Below are calculated values of the density, longitudinal speed of sound and Debye temperature for 7 crystals that contain copper. The method is AM05, and the program is SIESTA.

<table>
<tr><th>crystal</th><th>density (g/cm³)</th><th>longitudinal speed of sound (km/s)</th><th>elastic Debye temperature (K)</th></tr>
<tr><td>AlIn2Cu3O6 (C2/m)</td><td>5.970</td><td>5.7</td><td>381</td></tr>
<tr><td>CuBr (zinc blende)</td><td>5.257</td><td>3.5</td><td>173</td></tr>
<tr><td>Cu3AgBr4 (P-43m)</td><td>5.265</td><td>3.0</td><td>112</td></tr>
<tr><td>CuAg3Br4 (P-43m)</td><td>5.216</td><td>2.8</td><td>98</td></tr>
<tr><td>SrCu2S2 (I4/mmm)</td><td>5.329</td><td>4.8</td><td>318</td></tr>
<tr><td>NiCu2 (fluorite)</td><td>7.907</td><td>4.7</td><td>184</td></tr>
<tr><td>CuAgBr2 (P-4m2)</td><td>5.263</td><td>2.9</td><td>108</td></tr>
</table>

In most cases, a higher longitudinal speed of sound goes with a higher density. AlIn2Cu3O6 does not fit the pattern when set beside NiCu2. Its longitudinal speed of sound is higher (5.7 km/s against 4.7 km/s). Its density is lower (5.970 g/cm³ against 7.907 g/cm³).